# Calculated density, minimum direct gap and mean nearest-neighbour distance of crystals that contain niobium

The table lists the density, minimum direct gap and mean nearest-neighbour distance of 14 crystals that contain niobium, calculated with r2SCAN in the unnamed code. The mean atomic mass column is obtained from the formula, not from the calculations.

| crystal | density (g/cm³) | mean atomic mass (u) | minimum direct gap (eV) | mean nearest-neighbour distance (Å) |
|---|---|---|---|---|
| LiNbO3 (R-3) | 4.409 | 29.6 | 4.4 | 1.9356 |
| BaNb2Al2Pb3O12 (I4mm) | 7.974 | 59.5 | 1.4 | 2.0936 |
| NaNbO3 (cubic perovskite) | 4.421 | 32.8 | 2.9 | 2.1378 |
| NaNbS3 (R3c) | 3.229 | 42.4 | 1.3 | 2.3858 |
| Li2NbVO6 (R3) | 4.210 | 25.4 | 3.1 | 1.8387 |
| NbIn2SbO8 (Cm) | 5.573 | 47.7 | 2.8 | 1.9546 |
| Nb2O5 (Pbam) | 3.669 | 38.0 | 3.1 | 1.8469 |
| YNbO4 (I4_1/a) | 5.502 | 41.0 | 4.5 | 1.9508 |
| NbAlO4 (P-4m2) | 5.176 | 30.6 | 2.6 | 1.8961 |
| Ba2YNbO6 (P4/mmm) | 6.002 | 55.2 | 0.5 | 2.2181 |
| Li2NbSbO6 (R3) | 5.184 | 32.5 | 3.8 | 1.9578 |
| Hf2NbAlO8 (I-4) | 7.955 | 50.4 | 3.7 | 1.8890 |
| NbBiO4 (I4_1/a) | 7.564 | 61.0 | 3.5 | 1.9656 |
| NbInO4 (P-4m2) | 6.697 | 45.3 | 2.7 | 2.0185 |

The mean atomic mass and the density tend to rise together. Compare NaNbS3 with NbAlO4: the mean atomic mass is 42.4 u and 30.6 u respectively, so NaNbS3 has the higher mean atomic mass, yet its density is lower (3.229 g/cm³ against 5.176 g/cm³). NaNbS3 has heavier atoms than NbAlO4, yet it is less dense. The reason is the volume per atom, which is 21.810 Å³ for NaNbS3 and only 9.833 Å³ for NbAlO4. At 7.974 g/cm³, the density of BaNb2Al2Pb3O12 is the highest in the table. That of NaNbS3, 3.229 g/cm³, is the lowest.

Calculations of this kind do not show whether all of these crystals can be made, and some exist only on paper.